### A table of band gap and volume per atom for crystals of space group R-3 that contain silicon

The table below lists the band gap and volume per atom of 8 crystals of space group R-3 that contain silicon, all calculated with PBE in CP2K.

\begin{tabular}{lrr}
\hline
crystal & band gap (eV) & volume per atom (Å³) \\
\hline
SiPbB2O6 & 4.4 & 10.75 \\
SiSn3O8 & 0.6 & 10.65 \\
Si & 0.0 & 18.21 \\
Na2MoSiO6 & 1.4 & 10.25 \\
SiGe3O8 & 0.9 & 8.77 \\
ZnSiO3 & 3.5 & 9.38 \\
ZnSiCl6 & 2.1 & 21.26 \\
Ti3SiO8 & 1.3 & 9.23 \\
\hline
\end{tabular}

At the top end of the volume per atom range sits ZnSiCl6 with 21.26 Å³, and at the bottom end sits SiGe3O8 with 8.77 Å³. In this table, band gap and volume per atom show no clear relation to each other.